Calculated substitution energy, change in volume per atom and distance to the site's neighbours across point defects in crystals that contain germanium

For 10 point defects in crystals that contain germanium, the table gives the substitution energy, change in volume per atom and distance to the site's neighbours that the unnamed code yields at the r2SCAN level.

| crystal | crystal structure | defect | substitution energy (eV) | change in volume (%) | mean distance to neighbours (Å) |
|---|---|---|---|---|---|
| Li2GeO3 | Cmc2_1 | Si-doped, cell of 36 atoms | -3.57 | -1.27 | 1.65 |
| GeTe | R3m | Ti-doped, cell of 32 atoms | -0.88 | -1.04 | 2.97 |
| Pt2Ge | P-62m | Ni-doped, cell of 27 atoms | 0.31 | -0.93 | 2.77 |
| SiGe2Sn | P-4m2 | P-doped, cell of 32 atoms | 0.44 | -0.06 | 2.49 |
| Pd5GeSn | P4/mmm | Cd-doped, cell of 28 atoms | 0.58 | -0.04 | 2.85 |
| WSiGe | I4mm | Ga-doped, cell of 27 atoms | -0.29 | 0.01 | 2.67 |
| Hf4Co7Ge6 | Im-3m | Zr-doped, cell of 34 atoms | -0.12 | 0.23 | 2.79 |
| MoSiGe | I4mm | Al-doped, cell of 27 atoms | -0.06 | 0.53 | 2.69 |
| Si3Ge | P2/m | Al-doped, cell of 32 atoms | 0.77 | 0.81 | 2.44 |
| Si3Ge2 | C2/m | Sb-doped, cell of 40 atoms | 1.02 | 0.93 | 2.61 |

Where the change in volume per atom is larger, the substitution energy is usually higher too. An exception is Ga-doped WSiGe, whose change in volume per atom of 0.01 % is larger than that of Ni-doped Pt2Ge (-0.93 %), while its substitution energy, -0.29 eV, is lower than that of Ni-doped Pt2Ge, 0.31 eV. The study treats neutral defects only and takes the pure elements as the source and sink of exchanged atoms.